We have now completed PET-OMAD-S calculations in UPET for 9 crystals of the Cu3Au type, and the table below gives the resulting Young's modulus, Poisson's ratio and linear thermal expansion coefficient at 300 K for each of them.

| crystal | Young's modulus (GPa) | Poisson's ratio | linear thermal expansion at 300 K (×10⁻⁶/K) |
|---|---|---|---|
| NaPb3 | 35.5 | 0.324 | 30.8 |
| Ag3Au | 112.1 | 0.348 | 15.5 |
| ZnPt3 | 189.0 | 0.353 | 9.9 |
| Al3Rh | 134.7 | 0.336 | 14.4 |
| Pd3Sn | 169.4 | 0.333 | 12.9 |
| VZn3 | 175.2 | 0.279 | 10.9 |
| Ag3Pd | 111.7 | 0.357 | 16.7 |
| Pt3Rh | 231.1 | 0.358 | 8.2 |
| NbRh3 | 365.5 | 0.256 | 8.6 |

The highest Poisson's ratio in the table belongs to Pt3Rh (0.358), and the lowest to NbRh3 (0.256). The Young's modulus and the Poisson's ratio do not appear to be connected in any clear way for these crystals.